Point defects in crystals that contain niobium: density of states near the Fermi level, distance to the site's neighbours and change in volume per atom

The table lists the density of states near the Fermi level, distance to the site's neighbours and change in volume per atom of 11 point defects in crystals that contain niobium, calculated with PBEsol in VASP.

<table>
<tr><th>crystal</th><th>crystal structure</th><th>defect</th><th>DOS within 0.4 eV of the Fermi level (states/eV per atom)</th><th>mean distance to neighbours (Å)</th><th>change in volume (%)</th></tr>
<tr><td>Ti2NbAs2C</td><td>P3m1</td><td>Bi-doped, cell of 24 atoms</td><td>0.6</td><td>2.883</td><td>4.0</td></tr>
<tr><td>Ta3NbC3</td><td>R3m</td><td>8.33% Sn</td><td>0.3</td><td>2.314</td><td>1.4</td></tr>
<tr><td>TiNbC2</td><td>R-3m</td><td>Hf-doped, cell of 28 atoms</td><td>0.3</td><td>2.237</td><td>0.8</td></tr>
<tr><td>Ti5NbN6</td><td>P-3m1</td><td>Hf-doped, cell of 48 atoms</td><td>0.4</td><td>2.184</td><td>0.4</td></tr>
<tr><td>NbN</td><td>WC type</td><td>C-doped, cell of 36 atoms</td><td>0.2</td><td>2.216</td><td>0.2</td></tr>
<tr><td>Nb2AsC</td><td>P6_3/mmc</td><td>O-doped, cell of 32 atoms</td><td>0.4</td><td>2.250</td><td>0.1</td></tr>
<tr><td>NbSiAs</td><td>P4/nmm</td><td>Ta-doped, cell of 24 atoms</td><td>0.2</td><td>2.679</td><td>0.0</td></tr>
<tr><td>NbAl3</td><td>I4/mmm</td><td>Ta-doped, cell of 36 atoms</td><td>0.2</td><td>2.814</td><td>0.0</td></tr>
<tr><td>NbPt4MoSi6</td><td>Pm</td><td>Pd-doped, cell of 24 atoms</td><td>0.2</td><td>2.472</td><td>-0.1</td></tr>
<tr><td>NbC</td><td>I4/mmm</td><td>Ti-doped, −0.8% biaxial strain in the (001) plane, cell of 32 atoms</td><td>0.4</td><td>2.184</td><td>-0.2</td></tr>
<tr><td>Ta2NbC3</td><td>I4/mmm</td><td>N-doped, cell of 30 atoms</td><td>0.3</td><td>2.254</td><td>-0.3</td></tr>
</table>

We split the table: the 3 crystals that contain arsenic average 2.604 Å in distance to the site's neighbours, the others 2.334 Å. The density of states near the Fermi level and the distance to the site's neighbours show no clear relation in this table.